**Crystals that contain gallium, computed band gaps**

This table covers 10 crystals that contain gallium. The columns give band gaps, calculated with PBE+D3 in GPAW 26.7.0. The crystal structures were relaxed beforehand with PBEsol, a different method. Unlike the other values, the mean atomic mass is fixed by the formula.

```
crystal             band gap (eV)  mean atomic mass (u)
Ga2In2As3P (Cm)             0.000                  78.1
Ga2Sb2As3P (Cm)             0.000                  79.8
GaInBP3 (P3m1)              0.220                  48.0
AlGaIn2As4 (Pmm2)           0.322                  78.3
Ga2In2AsP3 (Pmm2)           0.636                  67.1
Al5GaSb6 (P31m)             0.778                  77.9
Al2GaIn3As3P3 (Cm)          1.032                  65.5
Ga5AsP4 (Cm)                1.497                  54.7
Al4GaInP6 (Cm)              1.584                  39.9
AlGa3O6 (Cm)                2.742                  33.2
```

For the 5 crystals that contain aluminium, the band gap averages 1.292 eV. For the remaining crystals it averages 0.471 eV. Where the mean atomic mass is higher, the band gap is mostly smaller. Al5GaSb6 does not follow this. Its mean atomic mass is higher than that of GaInBP3, 77.9 u against 48.0 u. Yet its band gap is larger: 0.778 eV against 0.220 eV.